The transverse speed of sound, mean nearest-neighbour distance and Young's modulus given below for 8 crystals of space group P2/m come from calculations with PBEsol in VASP 6.6.1.

```
crystal,transverse speed of sound (km/s),mean nearest-neighbour distance (Å),Young's modulus (GPa)
YSc2AlN4,5.375,2.211,336.1
YScAlN3,4.990,2.185,308.2
NbMo3,3.327,2.729,290.5
Y3Sc2AlN6,4.786,2.259,296.8
HfGeSn2O8,3.675,1.995,258.5
ScInCu2O4,2.652,1.902,106.5
Mg4ZrSnO8,4.204,2.036,203.7
Mg4TiSnO8,4.552,2.006,224.6
```

Of all the crystals listed, NbMo3 has the largest mean nearest-neighbour distance (2.729 Å) and ScInCu2O4 the smallest (1.902 Å). There is a general tendency for the Young's modulus to be higher where the mean nearest-neighbour distance is larger. A counterexample is NbMo3, whose mean nearest-neighbour distance (2.729 Å) is larger than that of YSc2AlN4 (2.211 Å) but whose Young's modulus (290.5 GPa) is lower than the value for YSc2AlN4 (336.1 GPa). Mg4ZrSnO8 and HfGeSn2O8 also go against the tendency: Mg4ZrSnO8 has the larger mean nearest-neighbour distance (2.036 Å against 1.995 Å), yet its Young's modulus is lower than that of HfGeSn2O8 (203.7 GPa against 258.5 GPa).